**Calculated mean nearest-neighbour distance, band gap and density of crystals that contain oxygen**

The table lists the mean nearest-neighbour distance, band gap and density of 15 crystals that contain oxygen. The values were calculated with revPBE in ABINIT. The mean atomic mass is not a calculated result. It follows from the chemical formula.

\begin{tabular}{lrrrrr}
\hline
crystal & structure & mean nearest-neighbour distance (Å) & mean atomic mass (u) & band gap (eV) & density (g/cm³) \\
\hline
GeO2 & Fd-3m & 1.734 & 34.9 & 2.618 & 2.706 \\
TiO2 & Fd-3m & 1.824 & 26.6 & 3.263 & 1.774 \\
SnO2 & Fd-3m & 1.936 & 50.2 & 1.283 & 2.800 \\
HfGeO4 & P-4m2 & 1.953 & 52.5 & 1.037 & 7.841 \\
HfTiO4 & P-4m2 & 1.982 & 48.4 & 2.455 & 7.320 \\
Li2O & antifluorite & 2.025 & 10.0 & 5.052 & 1.939 \\
HfO2 & P4\_2/nmc & 2.071 & 70.2 & 4.715 & 10.158 \\
TiO2 & fluorite & 2.101 & 26.6 & 1.176 & 4.642 \\
TiGeO3 & cubic perovskite & 2.112 & 33.7 & 2.055 & 4.716 \\
BaTiO3 & cubic perovskite & 2.188 & 46.6 & 1.795 & 5.869 \\
HfO2 & fluorite & 2.211 & 70.2 & 3.891 & 10.508 \\
ZrO2 & fluorite & 2.227 & 41.1 & 3.304 & 6.018 \\
HfPbO3 & cubic perovskite & 2.263 & 86.7 & 2.409 & 9.865 \\
PbZrO3 & cubic perovskite & 2.278 & 69.3 & 2.339 & 7.722 \\
Y2O3 & P6/mmm & 2.310 & 45.2 & 1.974 & 3.941 \\
\hline
\end{tabular}

The band gap ranges from 1.037 eV for HfGeO4 to 5.052 eV for Li2O. No clear link between the density and the band gap appears in these data. The band gap increases steadily along the series TiO2 (fluorite) 1.176 eV, ZrO2 3.304 eV, HfO2 (fluorite) 3.891 eV.